Computed values: longitudinal speed of sound, net spin moment per atom and Debye temperature of crystals that contain iron

The table below lists the longitudinal speed of sound, net spin moment per atom and Debye temperature of 10 crystals that contain iron, all calculated with PBEsol in VASP.

| crystal | longitudinal speed of sound (km/s) | net moment per atom (μB) | elastic Debye temperature (K) |
|---|---|---|---|
| TiFeSb (half-Heusler) | 5.216 | 0.317 | 334.79 |
| FeOs2Sn (Heusler) | 4.901 | 0.971 | 335.87 |
| FeO (I4/mmm) | 6.070 | 0.000 | 394.79 |
| Ba2NbFeO6 (Fm-3m) | 5.889 | 0.486 | 423.66 |
| MnFePdSi (F-43m) | 6.093 | 1.234 | 425.61 |
| Ba2FeWO6 (Fm-3m) | 5.690 | 0.400 | 436.37 |
| Fe2CoNi (Pmmm) | 5.721 | 1.766 | 442.94 |
| NbFeCoSi (F-43m) | 6.555 | 0.491 | 456.18 |
| FeCo (CsCl type) | 6.318 | 2.237 | 504.56 |
| FeN (I4/mmm) | 7.121 | 0.000 | 576.96 |

Looking down the column, FeN has the highest longitudinal speed of sound in the table (7.121 km/s), while FeOs2Sn has the lowest (4.901 km/s). As a general pattern, the Debye temperature tends to be higher where the longitudinal speed of sound is higher. Some crystals may not follow it. Exceptions do occur, such as FeO compared with Ba2FeWO6. With 6.070 km/s against 5.690 km/s, FeO has the higher longitudinal speed of sound, but its Debye temperature (394.79 K) is lower than that of Ba2FeWO6 (436.37 K).